Values of defect formation energy, outward shift of the neighbours and maximum shift of a host atom in a set of point defects in crystals that contain cadmium

For 11 point defects in crystals that contain cadmium, the defect formation energy, outward shift of the neighbours and maximum shift of a host atom were calculated with SevenNet-0 using SevenNet, and the results are collected below.

<table>
<tr><th>crystal</th><th>crystal structure</th><th>defect</th><th>defect formation energy (eV)</th><th>mean outward shift of neighbours (Å)</th><th>max. shift of a host atom (Å)</th></tr>
<tr><td>CdAs2O6</td><td>P-31m</td><td>As vacancy, cell of 26 atoms</td><td>10.879</td><td>0.086</td><td>0.115</td></tr>
<tr><td>Mg2ZnCdO4</td><td>R-3m</td><td>Mg-on-Cd antisite, cell of 32 atoms</td><td>-3.207</td><td>-0.124</td><td>0.126</td></tr>
<tr><td>CdO</td><td>rock salt</td><td>O vacancy, cell of 31 atoms</td><td>3.079</td><td>-0.032</td><td>0.032</td></tr>
<tr><td>ZnCdTe2</td><td>P-4m2</td><td>Te-on-Cd antisite, cell of 32 atoms</td><td>1.411</td><td>0.124</td><td>0.374</td></tr>
<tr><td>RbCdF3</td><td>cubic perovskite</td><td>F vacancy, cell of 39 atoms</td><td>3.246</td><td>0.049</td><td>0.214</td></tr>
<tr><td>Cd3As2</td><td>P4_2/nmc</td><td>As vacancy (site 2 of 3), cell of 39 atoms</td><td>1.118</td><td>-0.661</td><td>0.964</td></tr>
<tr><td>ZnCd3S4</td><td>Cm</td><td>S-on-Cd antisite (site 2 of 3), cell of 32 atoms</td><td>2.771</td><td>0.174</td><td>1.307</td></tr>
<tr><td>ZnCdRh4O8</td><td>F-43m</td><td>Rh vacancy, cell of 27 atoms</td><td>1.470</td><td>0.226</td><td>0.328</td></tr>
<tr><td>Cd2SeS</td><td>P3m1</td><td>Se-on-S antisite (site 2 of 2), cell of 32 atoms</td><td>0.009</td><td>0.077</td><td>0.090</td></tr>
<tr><td>BeCdSi2P4</td><td>I-4</td><td>Be vacancy, cell of 31 atoms</td><td>1.780</td><td>-0.125</td><td>0.152</td></tr>
<tr><td>Mg3CdF8</td><td>P2/m</td><td>F vacancy (site 3 of 4), cell of 23 atoms</td><td>3.983</td><td>0.004</td><td>2.701</td></tr>
</table>

Compared across the table, outward shift of the neighbours and maximum shift of a host atom follow no evident pattern. The O vacancy in CdO sits at the bottom of the maximum shift of a host atom range with 0.032 Å, and the F vacancy in Mg3CdF8 at the top with 2.701 Å.